### Computed Young's modulus and elastic constant C44 for a set of crystals of two elements

The following table lists 13 crystals of two elements together with their Young's modulus and elastic constant C44, values that were obtained from SevenNet-0 calculations carried out in SevenNet.

```
crystal             Young's modulus (GPa)  C44 (GPa)
KCl (rock salt)                      17.1          4
CoMo2 (I4/mcm)                      105.5         35
ZnO (zinc blende)                    98.4         61
FeCo9 (P-6m2)                       174.1         69
SiGe (wurtzite)                      85.3         30
CdO (wurtzite)                       51.4         18
Ti2V (P-6m2)                         52.9         11
LiAg (CsCl type)                     15.3         13
MgAg (P3m1)                          47.3         19
SiO2 (P3_221)                        91.5         55
ScPt3 (Cu3Au type)                  116.7         41
TiC (zinc blende)                    30.5          6
SnO2 (rutile)                       201.2         74
```

As a rough tendency, rather than a strict rule, the Young's modulus is higher for those crystals whose elastic constant C44 is higher. The comparison between ZnO and ScPt3 does not fit this picture. The elastic constant C44 of ZnO is 61 GPa, higher than the 41 GPa of ScPt3, but the Young's modulus of ZnO is lower, at 98.4 GPa compared with 116.7 GPa.